Below are substitution energy and change in volume per atom of 7 tungsten-doped crystals. None of the values is measured. They were computed in the unnamed code with rVV10.

| crystal | crystal structure | defect | substitution energy (eV) | change in volume (%) |
|---|---|---|---|---|
| TaMo4Se10 | P1 | W-doped, cell of 30 atoms | 0.4 | −0.05 |
| TiMo3S8 | P-6m2 | W-doped, cell of 48 atoms | 0.2 | 0.04 |
| TiNb2PtS8 | P3m1 | W-doped, cell of 48 atoms | 1.7 | −0.35 |
| NbMoTe4 | P-6m2 | W-doped, cell of 24 atoms | 0.6 | 0.06 |
| NbS3 | P-1 | W-doped, cell of 32 atoms | 2.2 | −1.55 |
| GeBi2Te4 | R-3m | W-doped, cell of 28 atoms | 2.5 | −1.78 |
| Sb2S3 | Pnma | W-doped, cell of 40 atoms | 1.5 | −0.77 |

No crystal here exceeds W-doped NbMoTe4 in change in volume per atom, at 0.06 %. None falls below W-doped GeBi2Te4, at −1.78 %. Sorting by change in volume per atom roughly reverses the order by substitution energy. The crystals with a larger change in volume per atom mostly show a lower substitution energy. Not every pair fits. For W-doped TiNb2PtS8, the change in volume per atom is −0.35 %, larger than the −0.77 % of W-doped Sb2S3. Its substitution energy of 1.7 eV is higher than the 1.5 eV of W-doped Sb2S3. The 3 crystals that contain molybdenum have a mean change in volume per atom of 0.02 %. The others average −1.11 %.

The defects are neutral. Their energies refer to atoms exchanged with the pure elements.